Here we collect ionisation energy, mean nearest-neighbour distance, surface energy and electron affinity of 19 films that contain silver, each value calculated with PBE using VASP 6.6.1.

```
crystal             crystal structure    film  ionisation energy (eV)  mean nearest-neighbour distance (Å)  surface energy (J/m²)  electron affinity (eV)
AgBiO2(110)                    Pmc2_1   3.5 Å                     3.9                               2.1131                  0.116                    2.09
Ba2AgSb(110)                  Heusler   5.9 Å                     2.7                               3.4517                  0.412                    2.60
Li2AgBr3(010)                    C2/m  12.0 Å                     5.9                               2.6268                  0.196                    3.37
AgSbTeSe(11-20)                  P3m1   4.2 Å                     5.1                               2.6424                  0.058                    3.38
AgBiS2(11-20)                    R-3m   4.0 Å                     4.8                               2.4414                  0.182                    3.40
AlAgSeS(010)                       Cc   4.2 Å                     6.2                               2.3421                  0.274                    3.49
MgAgSb(100)                    P4/nmm   4.5 Å                     3.5                               2.8532                  0.359                    3.51
Cd2AgAuSb2(11-20)                 R3m   4.7 Å                     4.8                               2.7808                  0.265                    3.60
CuAgCl2(11-20)                   P3m1   3.9 Å                     5.1                               2.2790                  0.030                    3.73
AgGaS2(110)                     I-42d   4.1 Å                     6.3                               2.2846                  0.274                    3.88
CuAgGeSe3(010)                     Cm   4.1 Å                     5.0                               2.3758                  0.188                    4.06
BaAg2SnSe4(001)                  I222   8.6 Å                     5.1                               2.6629                  0.191                    4.16
Cu3Ag2BrCl4(11-20)                R3m   5.9 Å                     5.5                               2.3249                 −0.064                    4.17
AgBiS(010)                       Pnma   6.6 Å                     4.8                               2.4737                  0.173                    4.29
ZnAg2SiSe4(100)                   I-4   9.0 Å                     5.6                               2.3690                  0.358                    4.32
RhAgO2(11-20)                    R-3m   6.2 Å                     4.5                               2.0339                  1.175                    4.34
LiAgF2(110)                     I-42d   9.2 Å                     6.2                               1.9330                  0.273                    4.36
AgInTe2(100)                  P-42_1m  11.0 Å                     5.1                               2.7493                  0.112                    4.66
Ag2SO4(001)                      Fddd  12.3 Å                     6.3                               1.7213                  0.304                    4.87
```

The surface energy is highest for RhAgO2(11-20) (1.175 J/m²) and lowest for Cu3Ag2BrCl4(11-20) (−0.064 J/m²). Comparing the electron affinity with the surface energy across the table reveals no clear pattern. Averaged over the 3 crystals that contain oxygen, the surface energy is 0.532 J/m², against 0.205 J/m² for the rest. A close match in electron affinity (4.32 eV for ZnAg2SiSe4(100), 4.34 eV for RhAgO2(11-20)) goes with a clear difference in surface energy (0.358 J/m² against 1.175 J/m²).